**Computed minimum direct gaps, crystals that contain arsenic**

This table holds the minimum direct gaps of 7 crystals that contain arsenic, calculated with r2SCANh in VASP. The geometries come from an earlier relaxation with PBEsol. I did not calculate the mean atomic mass. It is fixed by the formula of each crystal.

| crystal | structure | mean atomic mass (u) | minimum direct gap (eV) |
|---|---|---|---|
| Al4As3P | Pmm2 | 45.46 | 2.247 |
| Al4GaAs5 | R3m | 55.23 | 2.247 |
| AlGa2As2P | Imm2 | 57.87 | 2.120 |
| MgGeAs2 | I-42d | 61.69 | 1.635 |
| Ca3SbAs | Pm-3m | 63.38 | 1.421 |
| Ga3SbAs2 | P3m1 | 80.13 | 0.464 |
| GaIn4Sb3As2 | Imm2 | 104.41 | 0.422 |

I split the table: the 3 crystals that contain antimony average 0.769 eV in minimum direct gap, the remaining ones 2.062 eV. As a rule in this table, a larger minimum direct gap goes together with a lower mean atomic mass.